Reading a table of maximum shift of a host atom and outward shift of the neighbours for point defects in crystals that contain chromium

Here we look at 9 point defects in crystals that contain chromium. For each one, the maximum shift of a host atom and outward shift of the neighbours were computed with PBEsol, using the unnamed code, and the results are collected in the table.

| crystal | crystal structure | defect | max. shift of a host atom (Å) | mean outward shift of neighbours (Å) |
|---|---|---|---|---|
| Cr4InAgSe8 | F-43m | Se vacancy (next to 3 Cr and 1 In), cell of 27 atoms | 0.81 | -0.152 |
| Nb2Cr2CN | P2_1/m | Cr vacancy (next to 1 C), cell of 23 atoms | 0.09 | -0.046 |
| CrCo3Si4 | R3 | Co vacancy, cell of 31 atoms | 0.15 | -0.037 |
| CrSi2 | P6_422 | Cr vacancy, cell of 26 atoms | 0.08 | -0.032 |
| TaCr2 | P6_3/mmc | Ta vacancy, cell of 35 atoms | 0.09 | -0.026 |
| CrWSi4 | C2/m | Cr vacancy, cell of 35 atoms | 0.06 | -0.020 |
| MgCr2O4 | I4_1/amd | Cr-on-Mg antisite, cell of 28 atoms | 0.06 | -0.015 |
| TaCr3Ag2S8 | R-3m | Cr vacancy, cell of 27 atoms | 0.29 | 0.099 |
| LaCrAsS | P4/nmm | As-on-Cr antisite, cell of 32 atoms | 0.70 | 0.281 |

Knowing the maximum shift of a host atom of a crystal in this table tells you little about its outward shift of the neighbours.